We report here the densities of 13 crystals that contain nitrogen, as calculated at the r2SCAN level in the unnamed code. Mean atomic masses were computed from the chemical formulae and do not depend on the calculations.

| crystal | mean atomic mass (u) | density (g/cm³) |
|---|---|---|
| Al2BN3 (P3m1) | 17.8 | 3.29 |
| AlGa2AsN2 (P3m1) | 44.9 | 5.21 |
| ZnGa2SiN4 (I-42m) | 36.1 | 5.56 |
| ZrTi4N5 (R-3m) | 35.3 | 5.86 |
| GaIn2As2N (I-4m2) | 77.2 | 5.89 |
| Ti2NbMoN4 (Cmmm) | 42.6 | 7.09 |
| Hf3Ge3N8 (R-3m) | 61.8 | 8.77 |
| ZrTaVN3 (P-6) | 60.9 | 9.15 |
| Hf2ZnIN3 (P4/mmm) | 84.5 | 9.35 |
| HfTi2TaNb2N6 (Pmm2) | 60.4 | 9.54 |
| Hf3N4 (Fd-3m) | 84.5 | 10.63 |
| ZrHf2C2N (Imm2) | 81.0 | 10.87 |
| W2N (rutile) | 127.2 | 16.95 |

W2N shows the highest density (16.95 g/cm³) and Al2BN3 the lowest (3.29 g/cm³). In general, the mean atomic mass tends to be higher where the density is higher. The comparison of HfTi2TaNb2N6 with GaIn2As2N runs counter to this trend. Although HfTi2TaNb2N6 has the higher density of the two (9.54 g/cm³ against 5.89 g/cm³), its mean atomic mass is lower (60.4 u against 77.2 u). Its heavier atoms notwithstanding, GaIn2As2N is less dense than HfTi2TaNb2N6. This follows from the greater room each atom occupies in GaIn2As2N: 21.756 Å³, against 10.515 Å³. The same holds for ZrTi4N5 relative to AlGa2AsN2. Although the density of ZrTi4N5 (5.86 g/cm³) is higher than that of AlGa2AsN2 (5.21 g/cm³), the mean atomic mass of ZrTi4N5 (35.3 u) is lower than that of AlGa2AsN2 (44.9 u). Although its atoms are heavier, AlGa2AsN2 is the less dense of the two because they take up more room, 14.303 Å³ per atom against 9.991 Å³ for ZrTi4N5.